**Table of density, Poisson's ratio and volume per atom for crystals that contain arsenic**

MACE was used with MACE-MPA-0 to calculate the density, Poisson's ratio and volume per atom of 11 crystals that contain arsenic. The table gives the results. The mean atomic mass is not a calculated result. It follows from the formula.

| crystal | structure | density (g/cm³) | Poisson's ratio | mean atomic mass (u) | volume per atom (Å³) |
|---|---|---|---|---|---|
| RbCd3HgAs3 | Pmm2 | 6.2 | 0.330 | 106 | 28.26 |
| AlGa4As4P | Imm2 | 4.6 | 0.282 | 64 | 22.99 |
| In3AsPN | Pm | 5.5 | 0.334 | 77 | 23.27 |
| BiSb6As | R3m | 6.6 | 0.332 | 127 | 31.92 |
| AlGaInSb2As | C2 | 5.0 | 0.293 | 88 | 29.62 |
| K4ZnAsP | R3m | 2.2 | 0.276 | 47 | 35.73 |
| AlIn2SbAs2 | P3m1 | 5.0 | 0.312 | 88 | 29.35 |
| Al8In2Sb4AsP5 | Cm | 3.8 | 0.309 | 58 | 25.17 |
| InAs | rock salt | 6.7 | 0.314 | 95 | 23.39 |
| Mo6SiAs | Pm-3 | 9.3 | 0.377 | 85 | 15.12 |
| GaIn2As2P | I-4m2 | 5.0 | 0.311 | 80 | 26.71 |

For Mo6SiAs, the Poisson's ratio is 0.377. No other crystal here reaches that. At the other end stands K4ZnAsP, with 0.276. In most pairs of crystals, the one with the higher density also has the higher Poisson's ratio. InAs and In3AsPN break the tendency. With 6.7 g/cm³, the density of InAs is higher than the 5.5 g/cm³ of In3AsPN. Its Poisson's ratio, 0.314, is lower than the 0.334 of In3AsPN. These calculations do not tell whether each crystal can be made. Some of them are only hypothetical.